# Results for films that contain oxygen: ionisation energy and electron affinity

Calculations with PBEsol in SIESTA 5.4.2 give the ionisation energy and electron affinity of 14 films that contain oxygen, collected in the table. The structures used here were obtained from an earlier relaxation with LDA.

```
crystal,crystal structure,film,ionisation energy (eV),electron affinity (eV)
MgSiO3(001),Pnma,7.1 Å,6.681,3.247
NaNbO3(11-20),R3c,8.1 Å,6.936,4.157
HfSiO4(110),I4_1/amd,6.9 Å,7.743,3.383
TiO2(110),P4_2/mnm,12.9 Å,7.247,5.204
Li3AlFeCoO6(010),–,"8 Å, Fe at the surface",4.309,4.223
LaYSc2O6(010),Cm,3.4 Å,4.939,1.856
TaNbO5(100),Pmn2_1,5.7 Å,5.899,3.759
LaTaO4(001),P2_1/c,11.4 Å,5.531,1.691
KScO2(11-20),R-3m,4.8 Å,3.372,0.699
Au4S3O3(100),C2,17.1 Å,5.781,5.568
Li3CrAlCoO6(010),–,"8 Å, Cr at the surface",3.549,3.500
YTaO4(010),P2/c,10.7 Å,7.443,3.246
Al2O3(001),C2/m,21.7 Å,6.676,3.674
ZrSiO4(110),I4_1/amd,9.3 Å,7.693,3.378
```

The ionisation energy spans from 3.372 eV for KScO2(11-20) to 7.743 eV for HfSiO4(110). Knowing the ionisation energy of a crystal in this table says little about its electron affinity. For the 3 crystals that contain silicon, the ionisation energy averages 7.372 eV, compared with 5.607 eV for the rest.